The table lists the minimum direct gap and electron affinity of 11 films that contain oxygen, calculated with LDA in Quantum ESPRESSO 7.5. The structures used here are those obtained from an earlier relaxation with r2SCAN.

```
crystal       crystal structure    film  minimum direct gap (eV)  electron affinity (eV)
Cs2O(11-20)                R-3m   8.2 Å                    0.831                    1.68
NaSbO2(001)                C2/c  10.9 Å                    1.728                    3.35
SnSiO4(010)            P2_12_12   7.4 Å                    1.748                    5.66
V2O5(100)                  Pmmn   7.1 Å                    2.099                    6.00
ScOF(010)                P2_1/c   5.1 Å                    2.701                    1.49
PbHBrO(100)                Pnma  10.9 Å                    2.818                    4.14
LiHC2O2(010)                P-1  14.1 Å                    2.983                    3.61
MgO(10-10)             wurtzite  14.3 Å                    3.058                    2.83
LiScO2(001)            P4_12_12   9.9 Å                    3.457                    1.92
NaMoO3F(010)             P2_1/m   3.7 Å                    3.791                    4.55
SiO2(100)                rutile  12.6 Å                    4.705                    4.10
```

The electron affinity and the minimum direct gap of these crystals do not appear to be related in any systematic way. A close agreement in electron affinity between PbHBrO(100) (4.14 eV) and SiO2(100) (4.10 eV) is not reflected in their minimum direct gap, which is 2.818 eV for PbHBrO(100) and 4.705 eV for SiO2(100). In terms of electron affinity, V2O5(100) (6.00 eV) and ScOF(010) (1.49 eV) mark the two ends of the range.